Table of band gap and density, crystals that contain sodium

For 12 crystals that contain sodium, band gap and density were calculated with rSCAN, using GPAW. The results are tabulated below.

| crystal | structure | band gap (eV) | density (g/cm³) |
|---|---|---|---|
| NaF | rock salt | 7.21 | 2.871 |
| NaScF4 | R-3m | 6.90 | 3.333 |
| Na2BrCl | P4/mmm | 5.34 | 2.773 |
| NaH | rock salt | 4.32 | 1.446 |
| Na2Te | antifluorite | 2.55 | 2.968 |
| Na2TeBr6 | Fm-3m | 2.00 | 3.614 |
| NaInSe2 | R-3m | 1.48 | 5.112 |
| Na2O | Pn-3m | 1.01 | 1.646 |
| NaMoS3 | cubic perovskite | 0.00 | 3.403 |
| NaGe3 | Cu3Au type | 0.00 | 5.212 |
| NaPb3 | Cu3Au type | 0.00 | 9.102 |
| NaIn3 | Cu3Au type | 0.00 | 6.082 |

As a rule, the density is lower in crystals whose band gap is larger. NaScF4 and Na2O break the pattern. Band gap: 6.90 eV for NaScF4, 1.01 eV for Na2O. Density: 3.333 g/cm³ for NaScF4, 1.646 g/cm³ for Na2O, so the density of NaScF4 is higher. Density is highest for NaPb3, at 9.102 g/cm³, and lowest for NaH, at 1.446 g/cm³.